**Table of mean nearest-neighbour distance and work function for films that contain hafnium**

The table lists mean nearest-neighbour distance and work function for 10 films that contain hafnium, calculated with PBE in VASP.

| crystal | crystal structure | film | mean nearest-neighbour distance (Å) | work function (eV) |
|---|---|---|---|---|
| HfTaSi(010) | Amm2 | 5.3 Å | 2.6486 | 3.898 |
| Hf5C2N3(100) | R-3m | 5.6 Å | 2.0701 | 4.897 |
| HfVSi4(010) | Amm2 | 7.1 Å | 2.4805 | 4.549 |
| HfTiN(010) | Cmmm | 3.8 Å | 2.1025 | 3.737 |
| BaHfO2(11-20) | R3m | 3.7 Å | 2.0981 | 2.075 |
| HfSi2(001) | Cmcm | 3.7 Å | 2.4996 | 4.278 |
| HfN(110) | rock salt | 8.0 Å | 2.1774 | 3.755 |
| Hf3Sb(0001) | P6_3/mmc | 7.7 Å | 3.0538 | 4.028 |
| HfPtSi(010) | Pnma | 3.9 Å | 2.5628 | 4.482 |
| Hf2Ta4V3C9(001) | – | 14 Å, Hf at the surface | 2.1390 | 3.325 |

The mean nearest-neighbour distance is largest for Hf3Sb(0001) at 3.0538 Å and smallest for Hf5C2N3(100) at 2.0701 Å. Sorting by work function gives no recognizable pattern in mean nearest-neighbour distance.